# Calculated outward shift of the neighbours, density of states near the Fermi level, maximum shift of a host atom and defect formation energy for point defects in crystals that contain tungsten

We used the unnamed code with LDA to calculate the outward shift of the neighbours, density of states near the Fermi level, maximum shift of a host atom and defect formation energy of 7 point defects in crystals that contain tungsten. The table shows what came out.

| crystal | crystal structure | defect | mean outward shift of neighbours (Å) | DOS within 0.4 eV of the Fermi level (states/eV per atom) | max. shift of a host atom (Å) | defect formation energy (eV) |
|---|---|---|---|---|---|---|
| Ti2NbWO8 | Pm | O vacancy (site 4 of 8), cell of 23 atoms | 0.04 | 0.408 | 0.213 | 6.0 |
| WMoN2 | P3m1 | Mo-on-W antisite, cell of 36 atoms | 0.01 | 0.650 | 0.020 | -0.1 |
| W3Mo5N8 | Pm | W-on-Mo antisite (site 2 of 5), cell of 32 atoms | -0.01 | 0.386 | 0.010 | 0.5 |
| Ta2W2CN3 | Cmm2 | W-on-Ta antisite, cell of 32 atoms | -0.01 | 0.275 | 0.022 | 1.7 |
| WSi2 | I4/mmm | W vacancy, cell of 26 atoms | -0.03 | 0.159 | 0.043 | 3.4 |
| WMoSi4 | Cmmm | Si vacancy (next to 3 Mo, 5 Si and 2 W), cell of 47 atoms | -0.04 | 0.250 | 0.138 | 2.9 |
| WB | I4_1/amd | W vacancy, cell of 31 atoms | -0.06 | 0.315 | 0.116 | 0.9 |

The Mo-on-W antisite in WMoN2 comes out with the highest density of states near the Fermi level in the table, 0.650 states/eV per atom, while the W vacancy in WSi2 has the lowest, 0.159 states/eV per atom. Most of the time, the crystals whose density of states near the Fermi level is higher are also the ones whose outward shift of the neighbours is larger. One case that goes against this is the W vacancy in WB compared with the W vacancy in WSi2. With a density of states near the Fermi level of 0.315 states/eV per atom against 0.159 states/eV per atom, the W vacancy in WB has the higher density of states near the Fermi level, but its outward shift of the neighbours of -0.06 Å is smaller than the -0.03 Å of the W vacancy in WSi2.

All defects here are neutral. Their energies are given for atoms exchanged with the pure elements.